**Results for point defects in crystals that contain barium: change in volume per atom and density of states near the Fermi level**

The table lists the change in volume per atom and density of states near the Fermi level of 7 point defects in crystals that contain barium, as calculated at the PBEsol level with GPAW.

```
crystal    crystal structure                      defect  change in volume (%)  DOS within 0.4 eV of the Fermi level (states/eV per atom)
Ba                       bcc  Cs-doped, cell of 32 atoms                 1.014                                                      1.414
KBaNa4                 P-6m2                    12.5% Hf                -9.298                                                      0.973
BaN2                    C2/c                      25% Zr               -12.816                                                      0.464
BaHfGe2Cl                 Cc                    12.5% Sn                 1.633                                                      0.429
BaPtGe                 P2_13                     12.5% K                -0.149                                                      0.362
Ba3SrSi8                C2/m  In-doped, cell of 36 atoms                 1.569                                                      0.352
BaAl2In2                Imm2                      25% Si                -0.698                                                      0.319
```

Among the crystals listed, the change in volume per atom is largest for BaHfGe2Cl with 12.5% Sn, at 1.633 %, and smallest for BaN2 with 25% Zr, at -12.816 %. Within this table, the change in volume per atom shows no recognisable trend with the density of states near the Fermi level.